Using GPAW, the band gaps of 19 crystals of space group Pmmm that contain oxygen were calculated with PBE. The results are set out in the table below. The crystal structures had been relaxed beforehand with another method, PBEsol. The mean atomic mass is not a result of the calculations. It follows directly from the chemical formula.

```
crystal     mean atomic mass (u)  band gap (eV)
HfWO4                         71          0.000
InSnBrO3                      60          0.000
HfNb2WO8                      56          0.000
HfNb3O8                       49          0.000
Sr2CaFeO4                     42          0.000
SrCaCo2O5                     36          0.000
SrCaCr2O5                     35          0.000
Ti2SiSnO8                     31          1.384
Zr2HfGeO8                     47          1.463
HfSiSn2O8                     48          1.693
Zr2SiSnO8                     38          1.714
ZrTi3O8                       30          1.878
HfSi2SnO8                     40          2.078
Hf2SiSnO8                     53          2.316
BaSrHfTiO6                    55          2.424
BaSrTiSnO6                    49          2.722
BaSrZrHfO6                    59          3.451
Si3GeO8                       24          3.708
ZrHf3O8                       63          3.710
```

Along Ti2SiSnO8 1.384 eV, Zr2SiSnO8 1.714 eV, Hf2SiSnO8 2.316 eV, where one element moves down its group while the rest stay the same, the band gap increases step by step. There is no obvious connection here between mean atomic mass and band gap. The mean atomic mass of InSnBrO3 (60 u) is close to that of BaSrZrHfO6 (59 u). Their band gap, however, differs clearly: 0.000 eV against 3.451 eV.